# Values of density of states near the Fermi level, mean nearest-neighbour distance, band gap and Fermi velocity in crystals that contain zinc

Using VASP and vdW-DF-cx, we obtained the density of states near the Fermi level, mean nearest-neighbour distance, band gap and Fermi velocity of 6 crystals that contain zinc, listed in the table that follows.

| crystal | structure | DOS within 0.2 eV of the Fermi level (states/eV per atom) | mean nearest-neighbour distance (Å) | band gap (eV) | mean Fermi velocity (×10⁵ m/s) |
|---|---|---|---|---|---|
| Zn2SeS | R-3m | 0.225 | 2.57 | 0.00 | 3.999 |
| Zn2AgAu | Heusler | 0.237 | 2.71 | 0.00 | 14.271 |
| LiZn2Au | Heusler | 0.252 | 2.66 | 0.00 | 12.643 |
| ZnSnN2 | P-6m2 | 0.263 | 1.99 | 0.00 | 2.863 |
| ZnSiN2 | P-6m2 | 0.270 | 1.81 | 0.00 | 5.046 |
| ScZn2Au | Heusler | 0.311 | 2.74 | 0.00 | 6.563 |

Looking at the mean nearest-neighbour distance, the largest value belongs to ScZn2Au (2.74 Å) and the smallest to ZnSiN2 (1.81 Å). As a rule, though not a strict one, the Fermi velocity increases along with the mean nearest-neighbour distance. Zn2SeS and ZnSiN2 run against this pattern. Zn2SeS has the larger mean nearest-neighbour distance (2.57 Å vs. 1.81 Å), and still its Fermi velocity, 3.999 ×10⁵ m/s, is lower than the 5.046 ×10⁵ m/s found for ZnSiN2.